### Computed elastic constant C11, shear modulus and elastic constant C44 for a set of crystals of space group I4/mmm that contain carbon

The following table gives the elastic constant C11, shear modulus and elastic constant C44 of 12 crystals of space group I4/mmm that contain carbon, as calculated in UPET with PET-OMAD-S.

| crystal | C11 (GPa) | shear modulus (GPa) | C44 (GPa) |
|---|---|---|---|
| Zr2TiC3 | 419.43 | 152.66 | 125.4 |
| YNi2B2C | 328.76 | 88.11 | 67.2 |
| HfTa3C4 | 631.41 | 159.57 | 113.2 |
| Ti2VC3 | 464.96 | 160.88 | 130.7 |
| Sc2PC2 | 217.48 | 67.33 | 41.0 |
| Hf2TiC3 | 447.71 | 165.49 | 138.3 |
| Ta4VC5 | 520.32 | 165.18 | 121.1 |
| Sc2GaC2 | 253.93 | 96.62 | 76.0 |
| Ca4CCl4 | 100.58 | 28.15 | 35.6 |
| Ta4NbC5 | 493.33 | 152.18 | 106.8 |
| Zr2HfCN2 | 429.14 | 147.41 | 114.8 |
| LaC2 | 158.51 | 41.55 | 20.3 |

The highest shear modulus in the table belongs to Hf2TiC3 (165.49 GPa), and the lowest belongs to Ca4CCl4 (28.15 GPa). The elastic constant C44 and the shear modulus mostly move in the same direction. A crystal with a higher elastic constant C44 usually also has a higher shear modulus. One exception: Zr2TiC3 has a higher elastic constant C44 than HfTa3C4 (125.4 GPa against 113.2 GPa), while the shear modulus of Zr2TiC3 is lower (152.66 GPa against 159.57 GPa).